Crystals of space group Imm2, with calculated bulk modulus and estimated Vickers hardness

The following values of bulk modulus and estimated Vickers hardness were obtained by calculation for 9 crystals of space group Imm2. All calculations used PET-MAD-S 1.6 as implemented in UPET.

| crystal | bulk modulus (GPa) | estimated Vickers hardness (GPa) |
|---|---|---|
| Ga5P4N | 91.32 | 9 |
| Al5As2P3 | 74.00 | 7 |
| Ga2In3P5 | 68.92 | 6 |
| AlGa2As2P | 68.72 | 6 |
| Al5Sb2As3 | 59.65 | 5 |
| Al5Sb4P | 54.95 | 5 |
| In5Sb2As3 | 49.54 | 3 |
| Al3In2Sb5 | 47.44 | 4 |
| Ga3In2Sb5 | 44.78 | 4 |

- A higher bulk modulus mostly goes together with a higher estimated Vickers hardness in this table.
- An exception is found in In5Sb2As3 and Ga3In2Sb5: the bulk modulus of In5Sb2As3 is higher (49.54 GPa against 44.78 GPa), but its estimated Vickers hardness of 3 GPa is lower than the 4 GPa of Ga3In2Sb5.
- Averaged over the 5 crystals that contain antimony, the bulk modulus is 51.27 GPa, against 75.74 GPa for the remaining crystals.
- Among these crystals the bulk modulus is highest for Ga5P4N (91.32 GPa) and lowest for Ga3In2Sb5 (44.78 GPa).